Table of band gap and volume per atom for crystals of three elements

We calculated the band gap and volume per atom of 7 crystals of three elements. The method was PBE+D3, and the program was GPAW. The results are in the table.

| crystal | structure | band gap (eV) | volume per atom (Å³) |
|---|---|---|---|
| Zn4SeS3 | P-43m | 1.9 | 20.227 |
| GaAlP2 | P-4m2 | 1.6 | 20.764 |
| GaInS2 | P-6m2 | 1.0 | 24.389 |
| Cd4SeS3 | P-43m | 0.9 | 25.776 |
| GaInS3 | R32 | 0.3 | 20.343 |
| InAgAu3 | P3m1 | 0.0 | 20.386 |
| ZnSnN2 | R3m | 0.0 | 13.767 |

In these crystals, the volume per atom did not follow the band gap in any clear way.